Elastic constant C44 and volume per atom of crystals that contain fluorine

The elastic constant C44 and volume per atom of 7 crystals that contain fluorine are listed in the table below. All values were calculated at the PET-OMAD-S level with UPET.

```
crystal,structure,C44 (GPa),volume per atom (Å³)
BaAgTeF,P4/nmm,15.47,24.0
SrZnSbF,P4/nmm,18.92,21.1
PbF2,fluorite,17.90,17.1
CaZnAsF,P4/nmm,30.21,16.9
InF3,R-3c,33.94,15.3
YOF,R-3m,73.37,12.9
NaZnF3,cubic perovskite,23.27,12.7
```

In most cases, the volume per atom is smaller where the elastic constant C44 is higher. An exception is found for InF3 and NaZnF3. The elastic constant C44 of InF3 is higher (33.94 GPa against 23.27 GPa), yet its volume per atom is larger (15.3 Å³ against 12.7 Å³).